## Calculated density of states near the Fermi level and Fermi velocity for crystals of two elements

In this experiment 16 crystals of two elements were calculated with revPBE in Elk 10.4.9, and their density of states near the Fermi level and Fermi velocity are set out below. The structures used here come from an earlier relaxation carried out with PBEsol. Mean atomic masses were obtained from the formulae rather than computed.

```
crystal    structure  DOS within 0.2 eV of the Fermi level (states/eV per atom)  mean atomic mass (u)  mean Fermi velocity (×10⁵ m/s)
Re3Mo           Pmm2                                                       1.04                163.65                           4.077
AuPt3     Cu3Au type                                                       1.02                195.55                           4.118
Al2Mo         I4/mmm                                                       0.90                 49.97                           3.063
MoB          WC type                                                       0.89                 53.38                           4.194
MoN        rock salt                                                       0.81                 54.98                           6.198
TiAl2       fluorite                                                       0.64                 33.94                           4.168
TiCu          P4/nmm                                                       0.60                 55.71                           3.916
AuPt            R-3m                                                       0.57                196.03                           6.440
AuPt         WC type                                                       0.50                196.03                           7.384
CoSi     zinc blende                                                       0.49                 43.51                           5.839
PtSb       NiAs type                                                       0.45                158.42                           7.652
ScAl       CsCl type                                                       0.40                 35.97                           4.539
MoP          WC type                                                       0.38                 63.46                           6.297
WP           WC type                                                       0.38                107.41                           6.871
AlSb            Cmcm                                                       0.33                 74.37                           8.397
MgAu       NiAs type                                                       0.29                110.64                          10.282
```

The highest Fermi velocity belongs to MgAu (10.282 ×10⁵ m/s) and the lowest to Al2Mo (3.063 ×10⁵ m/s). On the whole, the density of states near the Fermi level is lower where the Fermi velocity is higher. AuPt (R-3m) and ScAl do not fit the pattern. With 6.440 ×10⁵ m/s, AuPt (R-3m) has a higher Fermi velocity than ScAl with 4.539 ×10⁵ m/s, yet the density of states near the Fermi level of AuPt (R-3m) (0.57 states/eV per atom) is higher than that of ScAl (0.40 states/eV per atom). MoN and MoP are close in Fermi velocity, at 6.198 ×10⁵ m/s and 6.297 ×10⁵ m/s, yet distinctly apart in density of states near the Fermi level, at 0.81 states/eV per atom and 0.38 states/eV per atom.